For 11 point defects in crystals that contain platinum, the table gives the defect formation energy and density of states near the Fermi level as calculated with PBEsol in VASP.

| crystal | crystal structure | defect | defect formation energy (eV) | DOS within 0.4 eV of the Fermi level (states/eV per atom) |
|---|---|---|---|---|
| ScInPt | P-62m | In vacancy, cell of 26 atoms | 2.30 | 0.601 |
| AlPtMo6 | Pm-3 | C interstitial, cell of 33 atoms | 2.27 | 0.616 |
| NiPd2PtSi4 | Pm | Pd-on-Pt antisite (site 2 of 2), cell of 32 atoms | 0.26 | 0.281 |
| Mn2Ni3Pt3 | P4mm | Ni-on-Mn antisite (next to 8 Ni and 4 Pt), cell of 32 atoms | 0.88 | 1.038 |
| Ti3PtSi4 | Pm | Ti interstitial, cell of 33 atoms | 1.16 | 0.544 |
| Ti2NiPtSi2 | Pmn2_1 | Pt vacancy, cell of 23 atoms | 3.01 | 0.588 |
| CuPt | R-3m | Cu vacancy, cell of 31 atoms | 1.33 | 0.553 |
| MnGaPt | P6_3/mmc | Mn-on-Ga antisite, cell of 36 atoms | 1.63 | 0.601 |
| PdPt7Si7Ge | Pm | Si vacancy (site 4 of 5), cell of 31 atoms | 1.19 | 0.239 |
| Al2PtRh | P4/mmm | Rh-on-Pt antisite, −2.25% biaxial strain in the (001) plane, cell of 32 atoms | -0.26 | 0.487 |
| AuPt7 | Fm-3m | Au vacancy, cell of 31 atoms | 0.50 | 1.253 |

For these crystals, the density of states near the Fermi level does not follow the defect formation energy in any clear way. Grouping the crystals helps here: the 4 that contain silicon have a mean density of states near the Fermi level of 0.413 states/eV per atom, the rest a mean of 0.736 states/eV per atom.

For the defect energies, atoms are taken from or given to the pure elements, and the defects carry no charge.